Calculated entropy at 298 K, bulk modulus and Grüneisen parameter of crystals of space group I4/mcm

Calculated with PBEsol in VASP 6.6.1, the entropy at 298 K, bulk modulus and Grüneisen parameter of 10 crystals of space group I4/mcm are collected in the table below.

| crystal | entropy at 298 K (J/(K·mol of atoms)) | bulk modulus (GPa) | Grüneisen parameter at 300 K |
|---|---|---|---|
| CsInSe2 | 46.2 | 21 | 1.293 |
| KBrF4 | 32.2 | 22 | 1.329 |
| InTlTe2 | 53.9 | 27 | 1.718 |
| KHF2 | 25.6 | 29 | 1.878 |
| Al2Cu | 28.1 | 109 | 1.823 |
| Hf2Si | 31.8 | 151 | 1.467 |
| Ti2Fe | 30.5 | 157 | 1.249 |
| GaPt3 | 40.0 | 247 | 2.547 |
| Ni2B | 20.8 | 278 | 1.955 |
| Cr2B | 16.9 | 316 | 1.585 |

Crystals with a higher bulk modulus mostly have a lower entropy at 298 K. With a bulk modulus of 247 GPa, GaPt3 exceeds KHF2 (29 GPa) in this respect, yet the entropy at 298 K of GaPt3, 40.0 J/(K·mol of atoms), is higher than that of KHF2, 25.6 J/(K·mol of atoms). Of all entries, Cr2B shows the highest bulk modulus and CsInSe2 the lowest, with 316 GPa and 21 GPa respectively.